Each row holds one of 18 crystals that contain beryllium, together with its band gap, formation energy and mean nearest-neighbour distance. The values come from PBE calculations run in VASP 6.6.1.

```
crystal	band gap (eV)	formation energy (eV/atom)	mean nearest-neighbour distance (Å)
BeF2 (fluorite)	6.1	-2.344	1.9775
RbBe2BO3F2 (R32)	5.9	-2.851	1.6236
BeS (wurtzite)	3.7	-1.054	2.1104
ZnBe3Te3S (R3m)	1.7	-0.453	2.3223
NaBeAs (half-Heusler)	1.6	-0.087	2.5341
ZnBeTeSe (R3m)	1.4	-0.554	2.3531
Zn2BeTeS2 (Imm2)	1.3	-0.641	2.3281
Be3HgO4 (Amm2)	1.2	-1.844	1.6721
Be2InN2Cl (P-6m2)	0.8	-0.305	1.9780
Be2CdHgTe4 (P3m1)	0.7	-0.233	2.5614
Li2Be2GeS (P4mm)	0.5	-0.405	2.3917
Be3CoO4 (Amm2)	0.2	-2.122	1.6677
BeCu4O6 (R-3m)	0.0	-0.790	1.8927
LiBe2SiGe (P4/nmm)	0.0	0.034	2.3761
La2Be3P4 (P-6m2)	0.0	-0.684	2.3026
ZnBe3Se2S2 (I4/mmm)	0.0	-0.313	2.3572
HfBe12 (I4/mmm)	0.0	-0.151	2.1767
Be3BiP (Pmm2)	0.0	0.209	2.2789
```

On the whole, formation energy follows mean nearest-neighbour distance: where the mean nearest-neighbour distance is larger, the formation energy tends to be higher. Not every pair follows this. Li2Be2GeS has a larger mean nearest-neighbour distance than Be3BiP, 2.3917 Å against 2.2789 Å, yet its formation energy is lower: -0.405 eV/atom against 0.209 eV/atom. For BeF2 the mean nearest-neighbour distance is 1.9775 Å, for Be2InN2Cl it is 1.9780 Å, almost the same. The formation energy differs clearly, with -2.344 eV/atom for BeF2 and -0.305 eV/atom for Be2InN2Cl. The largest mean nearest-neighbour distance in the table belongs to Be2CdHgTe4, at 2.5614 Å, and the smallest to RbBe2BO3F2, at 1.6236 Å.